For 14 films that contain calcium, the surface energy and mean nearest-neighbour distance were calculated with UPET at the PET-OMat-S level and are given in the table.

| crystal | crystal structure | film | surface energy (J/m²) | mean nearest-neighbour distance (Å) |
|---|---|---|---|---|
| CaSiGe(11-20) | R3m | 11.7 Å | 0.86 | 2.62 |
| CaN2(100) | I4/mmm | 7.1 Å | 0.55 | 1.61 |
| Ca2ZnPt(010) | Amm2 | 6.3 Å | 0.67 | 2.76 |
| CaMgSi(001) | Pnma | 4.1 Å | 0.70 | 2.73 |
| CaAg(100) | Cmcm | 6.1 Å | 0.59 | 3.01 |
| CaCl2(010) | Pnnm | 9.7 Å | 0.24 | 2.71 |
| Ca3Au(010) | Pnma | 9.7 Å | 0.38 | 3.04 |
| CaCoNiP2(100) | I-4m2 | 7.7 Å | 1.07 | 2.30 |
| CaGa2(10-10) | P6_3/mmc | 7.7 Å | 1.17 | 2.86 |
| CaGa2C2(110) | P2/m | 7.7 Å | 0.33 | 2.05 |
| CaCdPb(10-10) | P-62m | 13.3 Å | 0.61 | 3.12 |
| Ca3BN3(110) | P4/mmm | 7.6 Å | 0.58 | 1.89 |
| CaCo2As2(100) | I4/mmm | 8.0 Å | 0.92 | 2.41 |
| SrCaSi(001) | Pnma | 13.5 Å | 0.55 | 3.05 |

The largest mean nearest-neighbour distance in the table is that of CaCdPb(10-10), 3.12 Å, and the smallest is that of CaN2(100), 1.61 Å. Comparing the surface energy with the mean nearest-neighbour distance for these crystals gives no clear relation. CaAg(100) and Ca3BN3(110) differ little in surface energy (0.59 J/m² against 0.58 J/m²) but clearly in mean nearest-neighbour distance (3.01 Å against 1.89 Å).